**Results for point defects in crystals that contain silicon: maximum gap near the Fermi level and maximum atomic spin moment**

Using TPSS in VASP 6.6.1, we obtain the maximum gap near the Fermi level and maximum atomic spin moment of 10 point defects in crystals that contain silicon. The table below lists the results. Before these calculations, the crystal structures are relaxed with PBE.

| crystal | crystal structure | defect | max. gap near the Fermi level (eV) | max. spin moment of an atom (μB) |
|---|---|---|---|---|
| Si3N4 | P31c | S-doped, cell of 28 atoms | 3.336 | 0.043 |
| Si5GeN8 | I-4 | Si vacancy (site 2 of 2), cell of 27 atoms | 2.653 | 0.502 |
| Si2GeN4 | Pm | Si vacancy (site 4 of 4), cell of 27 atoms | 2.193 | 0.341 |
| Si3Ge3N8 | R3 | Ge vacancy, cell of 27 atoms | 1.899 | 0.530 |
| MgSiN2 | Pna2_1 | 12.5% O | 1.883 | 0.231 |
| SiGe2SnO8 | Cmm2 | Ge vacancy (site 1 of 2), cell of 23 atoms | 1.579 | 0.582 |
| SnSiO4 | P2 | Sb-doped, cell of 36 atoms | 1.374 | 0.205 |
| SiGeSnN4 | Cm | Ge vacancy (6-fold site), cell of 27 atoms | 1.284 | 0.337 |
| Si4SnC5 | Imm2 | C vacancy (next to 2 Si and 2 Sn), cell of 29 atoms | 1.088 | 0.189 |
| SiGe5N8 | I-4 | N vacancy (next to 3 Ge), cell of 27 atoms | 0.599 | 0.232 |

S-doped Si3N4 has the largest maximum gap near the Fermi level in the table, 3.336 eV, and the N vacancy in SiGe5N8 has the smallest, 0.599 eV. Across the table, the maximum atomic spin moment gives no clear indication of the maximum gap near the Fermi level. For the crystals that contain tin, 4 in number, the mean maximum gap near the Fermi level is 1.331 eV, while the remaining crystals average 2.094 eV. With 0.231 μB and 0.232 μB, the maximum atomic spin moment of MgSiN2 with 12.5% O and the N vacancy in SiGe5N8 is almost equal, while the maximum gap near the Fermi level is 1.883 eV for MgSiN2 with 12.5% O and 0.599 eV for the N vacancy in SiGe5N8.